Below are the band gap and ionisation energy of 15 films that contain nitrogen. All values were calculated with r2SCAN in GPAW 26.7.0. All structures used here had first been relaxed with PBEsol.

```
crystal         crystal structure                   film  band gap (eV)  ionisation energy (eV)
Li3N(10-10)                P6/mmm                 12.5 Å            1.2                   2.827
YN(001)                         –  7 Å, Y at the surface            0.7                   3.273
YScN2(110)                 P4/mmm                 11.7 Å            0.4                   3.295
YSc2N3(010)                  Immm                  6.9 Å            0.6                   3.438
Ca2ZnN2(110)               I4/mmm                 10.0 Å            1.2                   3.663
AlGaAsN(11-20)               P3m1                  7.1 Å            0.8                   5.178
GaInAsN(11-20)               P3m1                  7.5 Å            0.9                   5.284
Al2GaP2N(100)                Imm2                  9.0 Å            1.2                   5.442
InN(110)              zinc blende                  7.1 Å            0.8                   5.460
Ga2PN(11-20)                 P3m1                  7.0 Å            1.5                   5.544
AlGaPN(11-20)                P3m1                  7.0 Å            1.5                   5.562
Ga3AlN4(010)                   Cm                  4.7 Å            1.9                   5.765
AlN(110)              zinc blende                  9.3 Å            3.2                   5.903
GaAlN2(11-20)                P3m1                  7.9 Å            2.7                   5.933
GaN(110)              zinc blende                  9.5 Å            2.1                   6.068
```

The largest band gap belongs to AlN(110), at 3.2 eV, while YScN2(110) has the smallest, at 0.4 eV. Crystals with a higher ionisation energy mostly have a larger band gap as well. Compared with Li3N(10-10), AlGaAsN(11-20) has a higher ionisation energy (5.178 eV against 2.827 eV) but a smaller band gap (0.8 eV against 1.2 eV), which runs against the trend. Another exception is found for InN(110). With 5.460 eV, its ionisation energy is higher than the 3.663 eV of Ca2ZnN2(110), but its band gap (0.8 eV) is smaller than that of Ca2ZnN2(110) (1.2 eV). On average, the band gap is 0.6 eV for the 3 crystals that contain yttrium and 1.6 eV for the rest.